For 10 crystals of three elements I computed the minimum direct gaps with HSE06 in the unnamed code, and the results are collected in the table below. These calculations start from structures that had already been relaxed with PBEsol. The mean atomic mass given in the table is derived from the formula alone.

| crystal | mean atomic mass (u) | minimum direct gap (eV) |
|---|---|---|
| Zn5Se2S3 (R3m) | 58 | 2.744 |
| Hf3GeO8 (Cmmm) | 61 | 4.224 |
| LuNbO4 (P-4m2) | 55 | 3.481 |
| AgAuI2 (P3m1) | 140 | 1.298 |
| W3MoO12 (P4) | 52 | 1.842 |
| AlInO3 (R3c) | 38 | 4.101 |
| Na2CO3 (C2/m) | 18 | 5.967 |
| Si2GeN4 (P2_1/m) | 26 | 5.361 |
| ZrGeO4 (C2/m) | 38 | 5.607 |
| LaTaO4 (P-4m2) | 64 | 4.089 |

Of all the entries, Na2CO3 shows the largest minimum direct gap (5.967 eV) and AgAuI2 the smallest (1.298 eV). Crystals with a larger minimum direct gap tend to have a lower mean atomic mass, though the trend is not strict. One pair that goes against the trend is Hf3GeO8 and W3MoO12. The minimum direct gap is 4.224 eV for Hf3GeO8 and 1.842 eV for W3MoO12, while the mean atomic mass is 61 u and 52 u, so the mean atomic mass of Hf3GeO8 is higher despite its larger minimum direct gap. Likewise, the minimum direct gap of LaTaO4 is larger than that of Zn5Se2S3 (4.089 eV compared with 2.744 eV), although its mean atomic mass (64 u) is higher than the 58 u found for Zn5Se2S3. Averaged over the 3 entries that contain germanium, the minimum direct gap is 5.064 eV, while the remaining crystals average 3.360 eV.